The table below gives the density and volume per atom of 12 crystals of space group Im-3m, calculated with PBE in the unnamed code. The column for mean atomic mass follows from each formula alone and is independent of the calculations.

| crystal | density (g/cm³) | volume per atom (Å³) | mean atomic mass (u) |
|---|---|---|---|
| TiH4 | 2.2 | 7.75 | 10.4 |
| Na3F4 | 2.7 | 12.91 | 20.7 |
| Ti3Al4Ni | 4.2 | 15.25 | 38.8 |
| LaTe4 | 5.5 | 39.00 | 129.9 |
| Al4FeCo3 | 6.1 | 11.63 | 42.6 |
| AlCo3 | 6.4 | 13.32 | 50.9 |
| Zr7Ge | 6.8 | 21.80 | 88.9 |
| Ni3O | 7.0 | 11.36 | 48.0 |
| NaY4Tl3 | 7.4 | 27.73 | 124.0 |
| In4Ru | 7.5 | 24.76 | 112.1 |
| SrRe6 | 12.0 | 23.86 | 172.1 |
| W7Si | 17.3 | 15.76 | 164.4 |

At 39.00 Å³, the volume per atom of LaTe4 exceeds that of every other entry, and at 7.75 Å³, the volume per atom of TiH4 is below all the rest. Taken as a whole, the table suggests that a higher mean atomic mass usually accompanies a larger volume per atom.

An exception is In4Ru compared with W7Si: although the volume per atom of In4Ru is larger (24.76 Å³ against 15.76 Å³), its mean atomic mass is lower (112.1 u against 164.4 u). Another exception is found in Na3F4 and Ni3O. Although Na3F4 has the larger volume per atom, at 12.91 Å³ compared with 11.36 Å³, its mean atomic mass is lower, being 20.7 u against 48.0 u for Ni3O.

As a rule, volumes obtained with PBE are slightly above measured values, leaving densities slightly below them.